# Calculated density and minimum direct gap for crystals that contain lithium

Each row is one of 8 crystals that contain lithium. The density and minimum direct gap come from calculations with LDA+U. The program was SIESTA 5.4.2.

```
crystal            density (g/cm³)  minimum direct gap (eV)
Li8GeSnO8 (Amm2)               3.5                     3.22
Li8TiSnO8 (Amm2)               3.2                     3.40
Li2TiPbO4 (I-4m2)              5.6                     1.28
Li8SiSnO8 (Amm2)               3.2                     3.39
Li8SnPbO8 (Amm2)               4.5                     1.77
LiCuO (I4/mmm)                 4.4                     2.16
LiV4BiO12 (P-1)                5.0                     1.55
Li8ZrSnO8 (Amm2)               3.5                     3.24
```

Here density and minimum direct gap mostly move in opposite directions. A higher density usually comes with a smaller minimum direct gap. Li8TiSnO8 has the largest minimum direct gap in the table, at 3.40 eV. Li2TiPbO4 has the smallest minimum direct gap, at 1.28 eV.